Crystals that contain silicon: shear modulus and volume per atom

For 14 crystals that contain silicon, the following table gives the shear modulus and volume per atom as calculated with MACE-MPA-0 in MACE 0.3.16.

| crystal | structure | shear modulus (GPa) | volume per atom (Å³) |
|---|---|---|---|
| Ga4SiGeSe2 | I-4 | 20.03 | 24.074 |
| ZrHfSi2 | Pmc2_1 | 104.04 | 17.295 |
| HfTiSi3Ge | C2 | 91.50 | 15.614 |
| Zr4Ni4Si3Ge | Pm | 81.29 | 15.338 |
| PtIrSi2 | P2_1/m | 91.20 | 14.873 |
| Ti2NbSi4Ge2 | C222 | 116.07 | 14.782 |
| NbVSi2 | Pmmm | 70.60 | 14.525 |
| Si6GeSnC4 | P1 | 56.36 | 14.036 |
| Ca2SiO4 | P2_1/c | 42.24 | 13.995 |
| Ti3CoSi4 | Pm | 71.49 | 13.882 |
| Ni7PtSi6Ge2 | Pm | 68.33 | 12.913 |
| MnSiCO | Cm | 33.08 | 11.902 |
| Ca2TiSiO6 | P4/mmm | 126.26 | 10.506 |
| Si3N2O3 | Cmc2_1 | 101.31 | 9.412 |

The table shows no clear relation between the shear modulus and the volume per atom. Ga4SiGeSe2 has the largest volume per atom in the table, 24.074 Å³, and Si3N2O3 has the smallest, 9.412 Å³.